The following values of lattice parameter a and band gap were obtained by calculation for 12 crystals of space group Pmm2 that contain germanium. All calculations used r2SCAN+rVV10 as implemented in the unnamed code.

| crystal | a (Å) | band gap (eV) |
|---|---|---|
| Zn3Ni3Ge2 | 4.25 | 0.0 |
| HfTi2GeSe8 | 3.60 | 0.0 |
| Si2GeC | 3.45 | 0.0 |
| HfNb2GeO8 | 3.48 | 0.0 |
| MgGeSn4O6 | 3.80 | 0.3 |
| HfTi2GeS8 | 3.46 | 0.4 |
| MgGe5O6 | 3.95 | 0.8 |
| MgGe3Sn2O6 | 3.53 | 1.0 |
| HfTa2GeO8 | 3.38 | 1.1 |
| HfGeSn2O8 | 3.42 | 1.5 |
| HfTi2GeO8 | 3.10 | 2.8 |
| HfSi2GeO8 | 2.90 | 3.9 |

Among these crystals the lattice parameter a is largest for Zn3Ni3Ge2 (4.25 Å) and smallest for HfSi2GeO8 (2.90 Å). As a tendency, the crystals whose lattice parameter a is larger show a smaller band gap.

Against the tendency, MgGe5O6 shows a larger lattice parameter a than Si2GeC (3.95 Å against 3.45 Å) together with a larger band gap (0.8 eV against 0.0 eV). MgGeSn4O6 and HfNb2GeO8 form a further pair that does not follow the tendency. For MgGeSn4O6 the lattice parameter a is 3.80 Å and for HfNb2GeO8 it is 3.48 Å, so the lattice parameter a of MgGeSn4O6 is larger. The band gap of MgGeSn4O6, 0.3 eV, is still larger than that of HfNb2GeO8, 0.0 eV. The series HfTi2GeO8 3.10 Å, HfTi2GeS8 3.46 Å, HfTi2GeSe8 3.60 Å replaces one element by the next heavier member of its group each time. The lattice parameter a increases at every step.